## Computed band gap and lattice parameter b of crystals of space group Cmm2 that contain germanium

This page collects calculated values of band gap and lattice parameter b for 9 crystals of space group Cmm2 that contain germanium. All calculations were carried out in the unnamed code with PBEsol.

```
crystal,band gap (eV),b (Å)
Zr2SiGeO8,2.53,6.4840
WSiGe2O8,0.00,6.2710
TiVSiGe,0.00,4.3638
ZrSiGe2O8,2.23,6.4180
HfSiGeSnO8,2.07,6.5252
HfSiGe2O8,2.25,6.3993
TiNbSiGe,0.00,4.5929
HfTiSiGe,0.00,4.5701
SiGe2PbO8,0.76,6.4598
```

For the 6 entries that contain oxygen, the band gap averages 1.64 eV. The corresponding mean for the other entries is 0.00 eV. The band gaps and lattice parameters b broadly follow each other: where the band gap is larger, the lattice parameter b is mostly larger too. A case that does not fit is the comparison of HfSiGe2O8 (band gap 2.25 eV, lattice parameter b 6.3993 Å) with HfSiGeSnO8 (band gap 2.07 eV, lattice parameter b 6.5252 Å), where the larger band gap is accompanied by a smaller lattice parameter b.